Calculated substitution energy and density of states near the Fermi level of point defects in crystals that contain niobium

This table holds the substitution energy and density of states near the Fermi level that I calculated for 7 point defects in crystals that contain niobium. The calculations were done with PBE+D3(BJ) in GPAW.

| crystal | crystal structure | defect | substitution energy (eV) | DOS within 0.4 eV of the Fermi level (states/eV per atom) |
|---|---|---|---|---|
| NbInTe2Se2 | P2/m | Cl-doped, cell of 24 atoms | −1.143 | 0.418 |
| NbWSe4 | P-3m1 | Mo-doped, cell of 36 atoms | −0.380 | 0.385 |
| HfNbS4 | P-3m1 | Sc-doped, cell of 24 atoms | 0.212 | 0.378 |
| NbSnS4 | P-3m1 | Te-doped, cell of 24 atoms | 0.979 | 0.310 |
| NbMo3S8 | Pmm2 | P-doped, cell of 24 atoms | 1.938 | 0.294 |
| NbWSe2S2 | P3m1 | In-doped, cell of 24 atoms | 3.807 | 0.285 |
| NbMoS4 | P-6m2 | Sb-doped, +3% biaxial strain in the (0001) plane, cell of 24 atoms | 4.225 | 0.238 |

Of all the crystals, Sb-doped NbMoS4 has the highest substitution energy, at 4.225 eV, and Cl-doped NbInTe2Se2 has the lowest, at −1.143 eV. Without a single exception, the sequence by substitution energy is the sequence by density of states near the Fermi level turned around.